The surface energy and mean nearest-neighbour distance of films with (010) faces

Here we compare 14 films with (010) faces by their surface energy and mean nearest-neighbour distance. The values are not measured but calculated, with PET-OMAD-S in UPET.

| crystal | crystal structure | film | surface energy (J/m²) | mean nearest-neighbour distance (Å) |
|---|---|---|---|---|
| HfTi3N4(010) | C2/m | 7.7 Å | 2.9 | 2.026 |
| CoNiGe2(010) | Pmc2_1 | 17.8 Å | 2.1 | 2.309 |
| ZrTiSi2(010) | P2_1/m | 7.4 Å | 2.0 | 2.499 |
| WMoSi2Ge2(010) | Cmmm | 4.0 Å | 2.0 | 2.575 |
| PdPtSi2(010) | Pmn2_1 | 16.6 Å | 1.6 | 2.412 |
| Al2CuAg(010) | Cm | 4.4 Å | 1.3 | 2.531 |
| AlAu(010) | P2_1/m | 3.5 Å | 1.1 | 2.456 |
| CaMgSi(010) | Pnma | 6.6 Å | 1.0 | 2.766 |
| YSc2In2N5(010) | Immm | 9.3 Å | 1.0 | 2.250 |
| TiGeO4(010) | Cmmm | 13.0 Å | 0.9 | 1.862 |
| PdSeS(010) | Pca2_1 | 11.4 Å | 0.8 | 2.271 |
| Ca2GaSb(010) | Amm2 | 4.6 Å | 0.7 | 2.848 |
| AlGa2As3(010) | Imm2 | 6.1 Å | 0.7 | 2.443 |
| Cu2BrCl(010) | Pmc2_1 | 13.2 Å | −0.1 | 2.298 |

There is no obvious connection here between surface energy and mean nearest-neighbour distance. The mean surface energy is 1.9 J/m² for the 3 crystals that contain titanium and 1.1 J/m² for the rest of the table. The highest surface energy in the table belongs to HfTi3N4(010), at 2.9 J/m², and the lowest to Cu2BrCl(010), at −0.1 J/m².